**Crystals that contain hydrogen: mean nearest-neighbour distance and density**

The mean nearest-neighbour distance and density given here for 7 crystals that contain hydrogen are computed values. They come from revPBE calculations carried out with SIESTA. The mean atomic mass is given for reference. It is obtained from the formula, not from the calculations.

```
crystal             mean atomic mass (u)  mean nearest-neighbour distance (Å)  density (g/cm³)
TiH2 (I4/mmm)                       16.6                                 1.93              3.8
CaMg2Ni3H9 (P-3m1)                  18.3                                 1.85              3.7
Ca2MgNi3H9 (P-3m1)                  19.3                                 1.88              3.8
LaH3 (Fm-3m)                        35.5                                 2.43              5.4
Ti4HCl (P2/m)                       38.0                                 2.28              4.3
Ni4HCl (P2/m)                       45.2                                 1.90              5.8
YHSe (P-6m2)                        56.3                                 2.49              5.4
```

Sorting by mean atomic mass roughly sorts the crystals by density as well. Where the mean atomic mass is higher, the density is usually higher. The trend does not hold for CaMg2Ni3H9 and TiH2. CaMg2Ni3H9 has a higher mean atomic mass than TiH2 (18.3 u and 16.6 u). Its density of 3.7 g/cm³ is still lower than the 3.8 g/cm³ of TiH2. The density of Ni4HCl is the highest in this set, at 5.8 g/cm³. At the other end, CaMg2Ni3H9 has a density of 3.7 g/cm³.